## Calculated minimum direct gaps of crystals of space group Cm

This table holds calculated minimum direct gaps for 12 crystals of space group Cm. The method was MS2, and the program was GPAW. The crystal structures were relaxed beforehand with r2SCAN. Mean atomic mass is a property of the formula, not an output of the calculations. Calculations like these do not tell whether a crystal can actually be made. Several of the crystals here exist only on paper.

| crystal | mean atomic mass (u) | minimum direct gap (eV) |
|---|---|---|
| Sc2TiGeO7 | 29.31 | 4.7 |
| Y3AlN4 | 43.72 | 2.0 |
| Ga8AsP7 | 53.10 | 1.8 |
| Mg4TeSeS2 | 45.99 | 2.6 |
| Cd2TeS | 96.12 | 0.4 |
| Sc2SiGeO7 | 27.51 | 5.1 |
| KPH2SeO3 | 24.88 | 4.7 |
| Zn2TeS | 72.60 | 0.8 |
| AlGa3P4 | 45.01 | 2.2 |
| LuScTa2O8 | 59.15 | 4.3 |
| In8AsP7 | 75.64 | 0.9 |
| KPTeH2O3 | 30.96 | 3.7 |

Of all entries, Sc2SiGeO7 shows the largest minimum direct gap, 5.1 eV. At the other end is Cd2TeS, with 0.4 eV. In most cases, where the mean atomic mass is higher, the minimum direct gap is smaller. Compare LuScTa2O8 and Y3AlN4. LuScTa2O8 has the higher mean atomic mass, 59.15 u against 43.72 u. Its minimum direct gap, 4.3 eV, is still larger than the 2.0 eV of Y3AlN4. Mean minimum direct gap: 4.5 eV for the 5 crystals that contain oxygen, 1.5 eV for the others.